I ran PBE calculations in CP2K for 18 crystals of space group P2_1/c, and the table gives the band gaps that came out of them. The crystal structures used here had already been relaxed with PBEsol. I did not calculate the mean atomic mass. It comes directly from the chemical formula.

```json
[
  {"crystal": "MgSc2ZrO6", "mean atomic mass (u)": 30.14, "band gap (eV)": 3.85},
  {"crystal": "CaMgO4", "mean atomic mass (u)": 21.40, "band gap (eV)": 3.57},
  {"crystal": "LiNbO3", "mean atomic mass (u)": 29.57, "band gap (eV)": 3.38},
  {"crystal": "CaSc2ZrO6", "mean atomic mass (u)": 31.72, "band gap (eV)": 3.28},
  {"crystal": "BaSc2ZrO6", "mean atomic mass (u)": 41.45, "band gap (eV)": 3.26},
  {"crystal": "SrSc2ZrO6", "mean atomic mass (u)": 36.48, "band gap (eV)": 3.06},
  {"crystal": "BaGa2As2", "mean atomic mass (u)": 85.32, "band gap (eV)": 1.20},
  {"crystal": "BaPTe3", "mean atomic mass (u)": 110.22, "band gap (eV)": 0.98},
  {"crystal": "FeAsS", "mean atomic mass (u)": 54.28, "band gap (eV)": 0.82},
  {"crystal": "ZrS2", "mean atomic mass (u)": 51.78, "band gap (eV)": 0.54},
  {"crystal": "SrVN2", "mean atomic mass (u)": 41.64, "band gap (eV)": 0.19},
  {"crystal": "TiSiGe", "mean atomic mass (u)": 49.53, "band gap (eV)": 0.00},
  {"crystal": "Pd7Se2", "mean atomic mass (u)": 100.32, "band gap (eV)": 0.00},
  {"crystal": "PdPtTe4", "mean atomic mass (u)": 135.32, "band gap (eV)": 0.00},
  {"crystal": "HfVS4", "mean atomic mass (u)": 59.61, "band gap (eV)": 0.00},
  {"crystal": "MgCoTe4", "mean atomic mass (u)": 98.94, "band gap (eV)": 0.00},
  {"crystal": "Cu2BiS3", "mean atomic mass (u)": 72.04, "band gap (eV)": 0.00},
  {"crystal": "ZrHfSi2", "mean atomic mass (u)": 81.47, "band gap (eV)": 0.00}
]
```

Crystals with a larger band gap mostly have a lower mean atomic mass. Compare BaPTe3 with TiSiGe. Although BaPTe3 has the larger band gap, 0.98 eV against 0.00 eV, its mean atomic mass of 110.22 u is higher than that of TiSiGe, 49.53 u. The series MgSc2ZrO6 3.85 eV, CaSc2ZrO6 3.28 eV, SrSc2ZrO6 3.06 eV, BaSc2ZrO6 3.26 eV differs in a single element, taken from successive rows of one group, yet the band gap does not move steadily one way.